Calculated maximum atomic spin moment and change in volume per atom of point defects in crystals that contain iron

This section records the maximum atomic spin moment and change in volume per atom calculated for 11 point defects in crystals that contain iron. All values came from PBEsol calculations carried out in the unnamed code.

```json
[
  {"crystal": "Fe2B", "crystal structure": "I4/mcm", "defect": "6.25% C", "max. spin moment of an atom (μB)": 1.68, "change in volume (%)": -0.2},
  {"crystal": "Fe3C", "crystal structure": "Pnma", "defect": "25% B", "max. spin moment of an atom (μB)": 1.88, "change in volume (%)": 0.8},
  {"crystal": "FeNi2Ge", "crystal structure": "P4/mmm", "defect": "25% Bi", "max. spin moment of an atom (μB)": 2.07, "change in volume (%)": 5.6},
  {"crystal": "MnAlFe2", "crystal structure": "Immm", "defect": "Ga-doped, +0.75% biaxial strain in the (100) plane, cell of 32 atoms", "max. spin moment of an atom (μB)": 2.13, "change in volume (%)": 0.0},
  {"crystal": "GaFe6Bi", "crystal structure": "P-6m2", "defect": "Cu-doped, cell of 24 atoms", "max. spin moment of an atom (μB)": 2.28, "change in volume (%)": 0.5},
  {"crystal": "GaFe3", "crystal structure": "Cu3Au type", "defect": "Ge-doped, cell of 32 atoms", "max. spin moment of an atom (μB)": 2.35, "change in volume (%)": 0.0},
  {"crystal": "FeIr4", "crystal structure": "I4/m", "defect": "Al-doped, cell of 30 atoms", "max. spin moment of an atom (μB)": 2.45, "change in volume (%)": 0.6},
  {"crystal": "LaFeO3", "crystal structure": "Pnma", "defect": "N-doped, cell of 40 atoms", "max. spin moment of an atom (μB)": 2.49, "change in volume (%)": -0.2},
  {"crystal": "Fe3Co5Pd2", "crystal structure": "P3m1", "defect": "16.7% Cu", "max. spin moment of an atom (μB)": 2.67, "change in volume (%)": 0.0},
  {"crystal": "FeNi2", "crystal structure": "I4/mmm", "defect": "Mn-doped, cell of 27 atoms", "max. spin moment of an atom (μB)": 2.80, "change in volume (%)": 0.3},
  {"crystal": "ScFeBi2O6", "crystal structure": "R3", "defect": "Sn-doped, cell of 40 atoms", "max. spin moment of an atom (μB)": 3.56, "change in volume (%)": 1.8}
]
```

The values did not reveal any clear connection between the maximum atomic spin moment and the change in volume per atom.